Crystals of four elements: density, Debye temperature and mean nearest-neighbour distance

The table lists the density, Debye temperature and mean nearest-neighbour distance of 9 crystals of four elements, calculated with SevenNet-l3i5 in SevenNet 0.13.0.

| crystal | structure | density (g/cm³) | elastic Debye temperature (K) | mean nearest-neighbour distance (Å) |
|---|---|---|---|---|
| CsLuSeS | P2_1/m | 5.79 | 208 | 2.94 |
| Mn8Ru4SiGe3 | P-43m | 8.91 | 298 | 2.53 |
| Ni6Pd2Si3Ge | Pm | 8.15 | 308 | 2.33 |
| Mn3FeCo4P4 | Pm | 7.17 | 445 | 2.24 |
| SrCaHf2O6 | Imm2 | 7.14 | 484 | 2.15 |
| Pb2SbAs3O12 | P312 | 6.38 | 379 | 1.97 |
| In2CdSiO6 | R-3 | 6.55 | 460 | 1.94 |
| MgAl4SnO8 | C2/m | 4.16 | 625 | 1.91 |
| Na3LiB4O8 | P1 | 2.02 | 441 | 1.57 |

The Debye temperature ranges from 208 K for CsLuSeS to 625 K for MgAl4SnO8. Crystals with a larger mean nearest-neighbour distance mostly have a lower Debye temperature. SrCaHf2O6 and Na3LiB4O8 run against this tendency. SrCaHf2O6 has the larger mean nearest-neighbour distance, 2.15 Å against 1.57 Å, but its Debye temperature, 484 K, is higher than the 441 K of Na3LiB4O8. The same deviation also occurs for Mn3FeCo4P4 and Pb2SbAs3O12. With 2.24 Å, Mn3FeCo4P4 has the larger mean nearest-neighbour distance of the two (Pb2SbAs3O12: 1.97 Å), yet its Debye temperature of 445 K is higher than the 379 K of Pb2SbAs3O12. The 5 crystals that contain oxygen have a mean Debye temperature of 478 K. The others have a mean of 315 K.